Below are elastic constant C44, bulk modulus and elastic constant C33 for 8 crystals of space group I4/mmm that contain indium. All numbers come from MACE-MPA-0 calculations run in MACE 0.3.16.

```json
[
  {"crystal": "NaIn2", "C44 (GPa)": 10.90, "bulk modulus (GPa)": 23, "C33 (GPa)": 33.05},
  {"crystal": "SrMnIn2", "C44 (GPa)": 23.86, "bulk modulus (GPa)": 32, "C33 (GPa)": 30.15},
  {"crystal": "InAuSn", "C44 (GPa)": 1.41, "bulk modulus (GPa)": 55, "C33 (GPa)": 83.21},
  {"crystal": "Y2Al5In", "C44 (GPa)": 58.00, "bulk modulus (GPa)": 68, "C33 (GPa)": 121.79},
  {"crystal": "Ga2InC2", "C44 (GPa)": 30.99, "bulk modulus (GPa)": 115, "C33 (GPa)": 148.01},
  {"crystal": "YGaIn2N4", "C44 (GPa)": 105.61, "bulk modulus (GPa)": 160, "C33 (GPa)": 326.97},
  {"crystal": "Sc2InN3", "C44 (GPa)": 131.21, "bulk modulus (GPa)": 176, "C33 (GPa)": 309.17},
  {"crystal": "Sc2AlInN4", "C44 (GPa)": 145.02, "bulk modulus (GPa)": 203, "C33 (GPa)": 352.24}
]
```

Between SrMnIn2 (30.15 GPa) and Sc2AlInN4 (352.24 GPa) lies the whole spread of elastic constant C33 in this table. The elastic constant C33 mostly follows the bulk modulus: the higher the one, the higher the other, with some exceptions. Not every pair fits. SrMnIn2 has 32 GPa for the bulk modulus and NaIn2 has 23 GPa, but the elastic constant C33 of SrMnIn2 (30.15 GPa) is lower than that of NaIn2 (33.05 GPa). Mean elastic constant C33: 329.46 GPa for the 3 crystals that contain nitrogen, 83.24 GPa for all others.